Computed net spin moment per atom and volume per atom for crystals of space group R3m

The table below holds the net spin moment per atom and volume per atom of 8 crystals of space group R3m. All values were calculated with PBE+U in VASP.

| crystal | net moment per atom (μB) | volume per atom (Å³) |
|---|---|---|
| LiMn5O8 | 1.4 | 11.17 |
| Cr3PO7 | 0.8 | 12.07 |
| Mn3PO7 | 1.1 | 12.29 |
| V3AlPb4O13 | 0.0 | 12.69 |
| V3NO7 | 0.5 | 12.81 |
| V3AsO7 | 0.5 | 12.87 |
| EuYMg2Ni8 | 0.4 | 14.50 |
| Li3EuNi5Pt3 | 0.5 | 15.35 |

Of the crystals listed, LiMn5O8 has the largest net spin moment per atom, at 1.4 μB, and V3AlPb4O13 the smallest net spin moment per atom, at 0.0 μB. As a tendency, crystals whose net spin moment per atom is larger have a smaller volume per atom. The tendency does not hold for Li3EuNi5Pt3 and V3AlPb4O13: the net spin moment per atom of Li3EuNi5Pt3 is larger (0.5 μB against 0.0 μB), but its volume per atom, 15.35 Å³, is larger than that of V3AlPb4O13, 12.69 Å³. For the 3 crystals that contain vanadium, the net spin moment per atom averages 0.3 μB. The remaining crystals average 0.8 μB.